For this screening we calculated the density, formation energy and volume per atom of 21 crystals of space group P3m1 that contain tellurium using PBEsol as implemented in VASP, and the results are collected in the table. One column, the mean atomic mass, is simply worked out from the formula rather than calculated.

| crystal | density (g/cm³) | mean atomic mass (u) | formation energy (eV/atom) | volume per atom (Å³) |
|---|---|---|---|---|
| CoPb2TeSe2 | 8.84 | 126 | -0.262 | 23.75 |
| Hg4TeSe3 | 7.97 | 146 | -0.169 | 30.41 |
| Hg6TeSe4S | 7.93 | 140 | -0.172 | 29.29 |
| Hg6Te2Se3S | 7.90 | 144 | -0.151 | 30.25 |
| BiSbTe | 7.83 | 153 | -0.087 | 32.40 |
| GePb2Te2S | 7.59 | 129 | -0.296 | 28.24 |
| ZnHg2Te2S | 7.16 | 126 | -0.246 | 29.14 |
| Pb2TeSe | 6.67 | 155 | -0.292 | 38.65 |
| Zn2HgTeSe2 | 6.49 | 103 | -0.415 | 26.31 |
| Pb4TeSeS2 | 6.40 | 137 | -0.328 | 35.66 |
| Zn3HgTe4 | 6.37 | 113 | -0.312 | 29.54 |
| ZnCd2HgTe4 | 6.35 | 125 | -0.303 | 32.73 |
| Cd4Pb2Te3Se3 | 5.97 | 124 | -0.347 | 34.38 |
| Cd3TeSe2 | 5.72 | 104 | -0.482 | 30.16 |
| ZnCd3TeSe3 | 5.65 | 96 | -0.521 | 28.17 |
| Cd6Te2Se3S | 5.61 | 100 | -0.483 | 29.55 |
| MgCd2Te3 | 5.15 | 105 | -0.525 | 33.94 |
| NaAlTe2 | 3.69 | 76 | -0.430 | 34.31 |
| Mg3TeSe2 | 3.49 | 60 | -1.069 | 28.41 |
| K3NaTeSO8 | 3.15 | 31 | -1.681 | 16.11 |
| Mg6TeS5 | 2.49 | 36 | -1.283 | 24.10 |

The highest formation energy belongs to BiSbTe and the lowest formation energy to K3NaTeSO8, with -0.087 eV/atom and -1.681 eV/atom respectively. There is a general tendency for a higher density to come with a higher formation energy, with some exceptions. Compare BiSbTe with CoPb2TeSe2: the formation energy is higher for BiSbTe (-0.087 eV/atom against -0.262 eV/atom), while the density is lower (7.83 g/cm³ against 8.84 g/cm³). The calculations cover every crystal listed, but they don't show whether each one can be made, and some exist only on paper so far.